Using VASP at the PBE+SOC level, I obtained the mean nearest-neighbour distance and density for 6 crystals that contain tellurium, as tabulated below. The mean atomic mass in the table is not a result of the calculations but follows directly from each formula.

| crystal | structure | mean nearest-neighbour distance (Å) | mean atomic mass (u) | density (g/cm³) |
|---|---|---|---|---|
| MgTe | rock salt | 2.9879 | 76 | 4.7 |
| MgTe | wurtzite | 2.8180 | 76 | 3.7 |
| SnTe | rock salt | 3.2047 | 123 | 6.2 |
| GeTe | rock salt | 3.0092 | 100 | 6.1 |
| PbTe | rock salt | 3.2827 | 167 | 7.9 |
| MgCdTeS | P3m1 | 2.5775 | 74 | 4.1 |

At the upper end of the density values lies PbTe with 7.9 g/cm³. At the lower end lies MgTe (wurtzite) with 3.7 g/cm³. As a rule, though not without exceptions, the crystals with a higher density are also those whose mean nearest-neighbour distance is larger. An exception is found for MgCdTeS and MgTe (wurtzite): the density of MgCdTeS is higher (4.1 g/cm³ against 3.7 g/cm³), yet its mean nearest-neighbour distance is smaller (2.5775 Å against 2.8180 Å). Along the series GeTe 6.1 g/cm³, SnTe 6.2 g/cm³, PbTe 7.9 g/cm³, the density rises at every step. Among the crystals, 3 contain magnesium. Their mean density is 4.2 g/cm³, compared with 6.7 g/cm³ for the others.